## Computed surface energy and mean nearest-neighbour distance for films with (001) faces

Below are surface energy and mean nearest-neighbour distance for 8 films with (001) faces. All numbers come from our own PBEsol calculations in the unnamed plane-wave code.

```json
[
  {"crystal": "TiSe(001)", "crystal structure": "Pnma", "film": "6.2 Å", "surface energy (J/m²)": 1.02, "mean nearest-neighbour distance (Å)": 2.52},
  {"crystal": "YbTe(001)", "crystal structure": "rock salt", "film": "12.5 Å", "surface energy (J/m²)": 0.45, "mean nearest-neighbour distance (Å)": 3.04},
  {"crystal": "Na2Be2O3(001)", "crystal structure": "P2_1/c", "film": "7.4 Å", "surface energy (J/m²)": 0.84, "mean nearest-neighbour distance (Å)": 1.78},
  {"crystal": "CrB(001)", "crystal structure": "Cmcm", "film": "4.3 Å", "surface energy (J/m²)": 4.29, "mean nearest-neighbour distance (Å)": 1.92},
  {"crystal": "HfO2(001)", "crystal structure": "rutile", "film": "6.4 Å", "surface energy (J/m²)": 1.64, "mean nearest-neighbour distance (Å)": 1.94},
  {"crystal": "HfSe2(001)", "crystal structure": "P2_1/c", "film": "6.5 Å", "surface energy (J/m²)": 0.43, "mean nearest-neighbour distance (Å)": 2.53},
  {"crystal": "Bi2SO2(001)", "crystal structure": "Pnnm", "film": "9.5 Å", "surface energy (J/m²)": 0.75, "mean nearest-neighbour distance (Å)": 2.33},
  {"crystal": "ZrTi4N5(001)", "crystal structure": "I4/m", "film": "4.3 Å", "surface energy (J/m²)": 1.52, "mean nearest-neighbour distance (Å)": 2.07}
]
```

For the mean nearest-neighbour distance, YbTe(001) leads the table with 3.04 Å, and Na2Be2O3(001) comes last with 1.78 Å. The table shows the mean nearest-neighbour distance mostly running against the surface energy: higher surface energy, smaller mean nearest-neighbour distance. Compare HfO2(001) with Na2Be2O3(001): the surface energy of HfO2(001) is higher (1.64 J/m² against 0.84 J/m²), and still its mean nearest-neighbour distance is larger, at 1.94 Å against 1.78 Å.